Films with (11-20) faces: calculated mean nearest-neighbour distance and surface energy

This table collects the mean nearest-neighbour distance and surface energy of 18 films with (11-20) faces. Each value was calculated in MACE 0.3.16 with MACE-MPA-0+D3(BJ).

```
crystal,crystal structure,film,mean nearest-neighbour distance (Å),surface energy (J/m²)
GaAlN2(11-20),P3m1,6.2 Å,1.8553,2.225
LiNbO3(11-20),R3c,10.4 Å,1.9008,1.304
MgO(11-20),wurtzite,5.0 Å,1.9361,1.709
ScGaN2(11-20),P3m1,10.2 Å,1.9447,1.609
AlInCdO4(11-20),R3m,5.0 Å,1.9570,1.205
Mg2ZnCdO4(11-20),P3m1,5.0 Å,1.9617,1.312
GaBP2(11-20),R3m,3.5 Å,1.9859,0.792
MgHgO2(11-20),P3m1,6.7 Å,2.0094,0.594
ScAlN2(11-20),R-3m,4.6 Å,2.0340,3.172
ZnSe(11-20),R3m,8.0 Å,2.4093,0.530
MgZnSe2(11-20),P3m1,4.1 Å,2.4224,0.490
MgCdSeS(11-20),P3m1,6.3 Å,2.4630,0.576
AlInAs2(11-20),P3m1,4.1 Å,2.4700,0.648
CaCdGeP2(11-20),P6_3mc,5.9 Å,2.5224,0.799
Al3Sb2As(11-20),P3m1,10.6 Å,2.5318,0.735
In2AsP(11-20),P3m1,6.4 Å,2.5575,0.668
ZnTe(11-20),wurtzite,4.3 Å,2.6077,0.354
CdHgTeSe(11-20),R3m,6.8 Å,2.6829,0.323
```

The table shows a tendency for the surface energy to be lower in crystals whose mean nearest-neighbour distance is larger. ScAlN2(11-20) and LiNbO3(11-20) run against this tendency. ScAlN2(11-20) has the larger mean nearest-neighbour distance of the two (2.0340 Å and 1.9008 Å), while its surface energy is higher (3.172 J/m² and 1.304 J/m²).

The surface energy of MgHgO2(11-20) is 0.594 J/m² and that of ScAlN2(11-20) is 3.172 J/m², a clear difference, even though their mean nearest-neighbour distance is nearly equal at 2.0094 Å and 2.0340 Å. With 2.6829 Å, the mean nearest-neighbour distance of CdHgTeSe(11-20) is the largest in the table. That of GaAlN2(11-20), 1.8553 Å, is the smallest.